# Table of formation energy, maximum atomic spin moment and density: crystals of space group R3

The table lists formation energy, maximum atomic spin moment and density for 15 crystals of space group R3. All values were calculated with PBEsol in SIESTA 5.4.2.

```
crystal     formation energy (eV/atom)  max. spin moment of an atom (μB)  density (g/cm³)
Fe2RuBiO6                        −1.18                               3.6              7.6
AlCo4Ge3                         −0.33                               0.3              8.3
InCo4Ge3                         −0.10                               0.3              9.1
ZnCo4Ge3                         −0.21                               0.6              9.0
TiFe3O6                          −1.87                               3.7              5.3
MnFeBi2O6                        −1.45                               3.5              8.9
MgTi2NiO6                        −2.70                               1.5              4.5
LaFe2SbO6                        −1.93                               3.5              6.8
MnFeRuBiO6                       −1.32                               3.7              7.6
TiFe2RuO6                        −1.79                               3.6              5.9
MnFeBiSbO6                       −1.41                               3.5              7.6
MnFe2BiO6                        −1.41                               3.8              6.9
MnFeSb2O6                        −1.37                               3.5              6.4
ZrMn2SnO6                        −2.08                               4.5              5.8
GaCo4Ge3                         −0.26                               0.3              9.0
```

Density and formation energy tend to rise together. A higher density usually comes with a higher formation energy. Against the trend, MnFeBi2O6 has a higher density than Fe2RuBiO6, 8.9 g/cm³ against 7.6 g/cm³, and a formation energy that is lower, −1.45 eV/atom against −1.18 eV/atom. The same break shows for LaFe2SbO6 against TiFe2RuO6. With the higher density, 6.8 g/cm³ against 5.9 g/cm³, LaFe2SbO6 still has a formation energy that is lower, −1.93 eV/atom against −1.79 eV/atom. Only one element changes in the series AlCo4Ge3 8.3 g/cm³, GaCo4Ge3 9.0 g/cm³, InCo4Ge3 9.1 g/cm³. The density rises at every step down the group.

Whether every one of these crystals can be made is not shown by such calculations. Some are known only on paper.